## Films with (10-10) faces that contain silicon: calculated surface energy and work function

Calculations were carried out with VASP 6.6.1 at the PBE level for 10 films with (10-10) faces that contain silicon. The surface energy and work function obtained are listed below.

```
crystal          crystal structure    film  surface energy (J/m²)  work function (eV)
TiReSi(10-10)                P-62m   7.9 Å                    2.7                 4.5
NbReSi(10-10)                P-62m  11.9 Å                    2.6                 4.5
TaSiC2(10-10)               P6_3mc  11.1 Å                    1.5                 4.0
Co2NiSi6(10-10)              P-3m1   9.9 Å                    1.8                 4.9
WSiC2(10-10)                P6_3mc  13.4 Å                    1.6                 4.4
NiPdSi(10-10)                P-62m  10.6 Å                    1.7                 4.7
Fe2Si(10-10)                 P-3m1  10.2 Å                    2.2                 4.6
HfSi(10-10)              NiAs type  13.0 Å                    1.3                 4.5
Pd2Si(10-10)                 P-62m  22.6 Å                    1.4                 4.7
TiCoSi(10-10)                P-62m  20.9 Å                    2.8                 3.9
```

The work function ranges from 3.9 eV for TiCoSi(10-10) to 4.9 eV for Co2NiSi6(10-10). For the crystals listed, the surface energy does not follow the work function in any evident way.